Here are Young's modulus and elastic constant C13 for 7 crystals that contain titanium. Every value was calculated with LDA, using VASP.

```
crystal      structure  Young's modulus (GPa)  C13 (GPa)
TiTaCo6         P4/mmm                    359        215
ZrTiSn2S2O4       I4mm                     94         79
TiAsCl            P3m1                     64         11
Ba2TiRuO6       P4/mmm                    296        128
Sr2TiMnO6       P4/mmm                    315        114
MgTiO3             R-3                    245        106
TiTaW2Mo4       P4/mmm                    301        181
```

There is a tendency for elastic constant C13 and Young's modulus to rise together: where the elastic constant C13 is higher, the Young's modulus is usually higher too. An exception shows up with Ba2TiRuO6, whose elastic constant C13 of 128 GPa is higher than that of Sr2TiMnO6 (114 GPa). Its Young's modulus, 296 GPa, is nonetheless lower than the 315 GPa of Sr2TiMnO6. The highest Young's modulus in the table belongs to TiTaCo6 at 359 GPa, and the lowest to TiAsCl at 64 GPa.